**Computed gap between filled and empty levels and maximum atomic spin moment for a set of point defects in crystals that contain tin**

Using VASP 6.6.1 with MS2, we calculated the gap between filled and empty levels and maximum atomic spin moment of 9 point defects in crystals that contain tin. The table summarizes the values. Before these calculations, the structures were relaxed with r2SCAN.

| crystal | crystal structure | defect | gap between filled and empty levels (eV) | max. spin moment of an atom (μB) |
|---|---|---|---|---|
| Zn2Sn3O8 | P6_3mc | P-doped, cell of 26 atoms | 0.000 | 0.280 |
| Ca2SnO4 | Pbam | C-doped, cell of 56 atoms | 1.630 | 0.782 |
| Si3Ge2SnN8 | Pm | In-doped, cell of 28 atoms | 0.000 | 0.390 |
| ZrSiGeSnO8 | Pm | 6.25% N | 1.611 | 0.610 |
| Si2SnN4 | Pm | Ga-doped, cell of 28 atoms | 0.000 | 0.114 |
| SiGe2Sn3N8 | Imm2 | Ga-doped, cell of 28 atoms | 0.000 | 0.098 |
| ZrSnS4 | Imma | S vacancy (next to 1 Sn and 2 Zr), cell of 23 atoms | 0.159 | 0.000 |
| TiPtSn | half-Heusler | Ti-on-Pt antisite, cell of 24 atoms | 0.000 | 1.280 |
| SiSnC2 | P-4m2 | Si vacancy, cell of 31 atoms | 0.000 | 0.372 |

The maximum atomic spin moment ranges from 0.000 μB for the S vacancy in ZrSnS4 to 1.280 μB for the Ti-on-Pt antisite in TiPtSn. Knowing the gap between filled and empty levels of a crystal in this table says little about its maximum atomic spin moment. Splitting the table by whether the crystals contain nitrogen gives 3 crystals with a mean maximum atomic spin moment of 0.201 μB, and a mean of 0.554 μB for the rest.